**The volume per atom, density and effective hole mass of crystals of space group P-6m2**

Using the unnamed code with rVV10, the volume per atom, density and effective hole mass were computed for 7 crystals of space group P-6m2. The table below summarises the results.

| crystal | volume per atom (Å³) | density (g/cm³) | hole mass (mₑ) |
|---|---|---|---|
| BePbS2 | 25.25 | 4.61 | 1.49 |
| ZnSnS2 | 27.97 | 3.68 | 1.31 |
| ScPbAsI2 | 41.03 | 4.70 | 0.72 |
| ScPbPI2 | 39.03 | 4.57 | 0.66 |
| Al2GaB3N6 | 12.81 | 2.59 | 0.53 |
| GaBPN | 16.38 | 3.18 | 0.26 |
| AlBPN | 16.16 | 2.13 | 0.23 |

No crystal in the table exceeded ScPbAsI2 in volume per atom (41.03 Å³), and none fell below Al2GaB3N6 (12.81 Å³). A larger volume per atom was usually found in the crystals whose density was higher. This tendency did not hold for BePbS2 and ZnSnS2. Although BePbS2 had the higher density (4.61 g/cm³ against 3.68 g/cm³), its volume per atom of 25.25 Å³ was smaller than the 27.97 Å³ of ZnSnS2. I used the relation that density equals the mean atomic mass over the volume per atom. In units of u and Å³ this ratio was converted to g/cm³ with a factor of 1.6605. Although their density was almost identical, 4.61 g/cm³ for BePbS2 and 4.70 g/cm³ for ScPbAsI2, the two differed clearly in volume per atom, with 25.25 Å³ against 41.03 Å³. Splitting the table gave a mean volume per atom of 15.12 Å³ for the 3 crystals that contain boron and of 33.32 Å³ for the others.